## Table of gap between filled and empty levels, maximum shift of a host atom and defect formation energy: point defects in crystals that contain selenium

This table holds calculated gap between filled and empty levels, maximum shift of a host atom and defect formation energy for 10 point defects in crystals that contain selenium. The method was r2SCAN+D3(BJ), and the program was VASP 6.6.1.

| crystal | crystal structure | defect | gap between filled and empty levels (eV) | max. shift of a host atom (Å) | defect formation energy (eV) |
|---|---|---|---|---|---|
| WMoSe4 | Pmmn | W-on-Mo antisite, cell of 24 atoms | 1.03 | 0.01 | 0.422 |
| Mo4Se3S5 | Cm | Se-on-S antisite (site 4 of 5), cell of 24 atoms | 0.94 | 0.03 | 0.439 |
| InSe | R3m | Se vacancy (site 1 of 2), cell of 27 atoms | 0.86 | 0.36 | 2.616 |
| HfSnSeS3 | P3m1 | S-on-Sn antisite, cell of 24 atoms | 0.82 | 0.40 | 3.239 |
| WMo3Se2S6 | Cm | Mo vacancy (site 1 of 3), cell of 23 atoms | 0.10 | 0.46 | 6.049 |
| W4Se3S5 | Cm | W vacancy (site 1 of 4), cell of 23 atoms | 0.05 | 0.41 | 5.614 |
| MoSeS | P-3m1 | Mo interstitial, cell of 25 atoms | 0.00 | 0.04 | 1.781 |
| BiSe | P-3m1 | Bi vacancy (site 3 of 3), cell of 35 atoms | 0.00 | 0.21 | 1.762 |
| Sb4Se3S3 | Pm | Sb vacancy (next to 3 S and 3 Se), cell of 39 atoms | 0.00 | 1.95 | 2.682 |
| W2Se3S | P-6m2 | Se-on-W antisite (site 1 of 3), cell of 36 atoms | 0.00 | 0.18 | 5.281 |

Defect formation energy and maximum shift of a host atom tend to rise together in this table. The tendency fails for the W vacancy in W4Se3S5 and the Sb vacancy in Sb4Se3S3: defect formation energy 5.614 eV against 2.682 eV, maximum shift of a host atom 0.41 Å against 1.95 Å. The crystal with the higher defect formation energy, the W vacancy in W4Se3S5, has the smaller maximum shift of a host atom.

The defects are neutral, and their energies are for atoms exchanged with the pure elements.